# Current results on formation energy, effective electron mass and band gap for crystals of space group R3 that contain oxygen

The table below lists the formation energy, effective electron mass and band gap I have calculated so far for 16 crystals of space group R3 that contain oxygen, using PBEsol in VASP 6.6.1.

```
crystal         formation energy (eV/atom)  electron mass (mₑ)  band gap (eV)
Mg2HfSiO6                            −3.03                 0.6           4.95
Y3Al4InO12                           −3.00                 0.4           3.57
Sc3SbO6                              −2.99                 1.3           2.59
LaSc2InO6                            −2.99                 0.6           3.16
Al3GaO6                              −2.85                 0.4           4.78
Ca2TiSnO6                            −2.78                 1.0           3.17
KNaNb2O6                             −2.62                 0.7           2.19
ScAl3Ga4O12                          −2.58                 0.3           4.00
LaAlGa2O6                            −2.57                 0.3           3.01
LiTa2CuO6                            −2.44                 0.8           1.13
ScGaIn6O12                           −1.92                 0.2           1.69
MgCdWGeO6                            −1.88                 1.1           1.58
LiSn2BiO6                            −1.65                 1.0           1.98
Zn2Cd2GeSn3O12                       −1.56                 0.2           1.28
In3SbO6                              −1.52                 1.1           1.32
Ni3SO6                               −0.79                 1.8           0.36
```

Ni3SO6 comes out with the highest formation energy in the table, −0.79 eV/atom, while the lowest formation energy, −3.03 eV/atom, belongs to Mg2HfSiO6. I see a general tendency for a higher formation energy to go with a smaller band gap.

The trend fails for ScAl3Ga4O12 and Sc3SbO6. ScAl3Ga4O12 leads in formation energy, −2.58 eV/atom to −2.99 eV/atom, and yet its band gap of 4.00 eV is larger than the 2.59 eV of Sc3SbO6. Although Mg2HfSiO6 (−3.03 eV/atom) and Sc3SbO6 (−2.99 eV/atom) are nearly equal in formation energy, they differ clearly in band gap, with 4.95 eV and 2.59 eV respectively.